### Values of ionisation energy, surface energy, electron affinity and band gap for films with (110) faces that contain phosphorus

Below are 9 films with (110) faces that contain phosphorus. Their ionisation energy, surface energy, electron affinity and band gap come from calculations with PBEsol, run in GPAW.

```
crystal       crystal structure    film  ionisation energy (eV)  surface energy (J/m²)  electron affinity (eV)  band gap (eV)
Al3Sb2P(110)             Cmc2_1  12.5 Å                    5.18                  0.676                    3.97          1.210
AgAsPI(110)                Pmm2   5.5 Å                    4.82                  0.096                    4.49          0.332
In2AsP(110)               I-42d   6.3 Å                    5.05                  0.662                    4.64          0.416
CdGeP2(110)               I-42d  10.1 Å                    5.40                  0.725                    4.49          0.903
MgSiP2(110)               I-42d  12.2 Å                    5.47                  0.879                    4.34          1.127
ZnSnP2(110)               I-42d   7.9 Å                    5.17                  0.803                    4.55          0.627
InP(110)            zinc blende   4.2 Å                    5.39                  0.576                    3.70          1.686
AlInP2(110)               I-42d   8.0 Å                    5.56                  0.835                    4.17          1.393
BP(110)             zinc blende   8.0 Å                    5.68                  2.216                    5.23          0.451
```

BP(110) has the highest ionisation energy in the table, 5.68 eV. At the other end, AgAsPI(110) has the lowest ionisation energy, 4.82 eV. Most crystals with a higher ionisation energy also have a higher surface energy. This is a tendency, not a strict rule. InP(110) and ZnSnP2(110) go against this tendency. InP(110) has the higher ionisation energy of the two (5.39 eV and 5.17 eV), but its surface energy of 0.576 J/m² is lower than that of ZnSnP2(110), which is 0.803 J/m².